**Table of minimum direct gaps for crystals that contain boron**

For 13 crystals that contain boron, minimum direct gaps were computed with PBE0@PBE, using GPAW 26.7.0, and are collected below. Before these calculations, all crystal structures had been relaxed with PBEsol. The column for mean atomic mass is fixed by each formula and was not calculated.

| crystal | structure | minimum direct gap (eV) | mean atomic mass (u) |
|---|---|---|---|
| Al2BSbAs2 | I-4m2 | 1.692 | 56.06 |
| AlGaB2N4 | Cm | 6.084 | 21.79 |
| BPO4 | I-4 | 10.425 | 17.63 |
| AlGaB2P4 | P-42m | 2.057 | 30.28 |
| BaAlBO3F2 | P-62c | 9.160 | 32.64 |
| GaBSbP | P3m1 | 2.210 | 58.32 |
| Ba3B2As4 | P2_12_12_1 | 2.683 | 81.48 |
| K3Nb3B2O12 | P31m | 5.089 | 30.48 |
| Al2BAs3 | P3m1 | 1.832 | 48.26 |
| Ba2Zr6BCl17 | I4/m | 2.464 | 55.21 |
| B6Sb | R-3m | 3.836 | 26.66 |
| BPS4 | I-4 | 3.981 | 28.34 |
| BNO4 | I-4 | 9.935 | 14.80 |

On the whole, mean atomic mass and minimum direct gap move in opposite directions. Where the mean atomic mass is higher, the minimum direct gap is mostly smaller. Compared with B6Sb, BaAlBO3F2 has a higher mean atomic mass, 32.64 u against 26.66 u, and nevertheless a larger minimum direct gap, 9.160 eV against 3.836 eV. Mean minimum direct gap: 8.652 eV for the 4 crystals that contain oxygen, 2.982 eV for all others. Of all entries, BPO4 comes out with the largest minimum direct gap (10.425 eV) and Al2BSbAs2 with the smallest minimum direct gap (1.692 eV).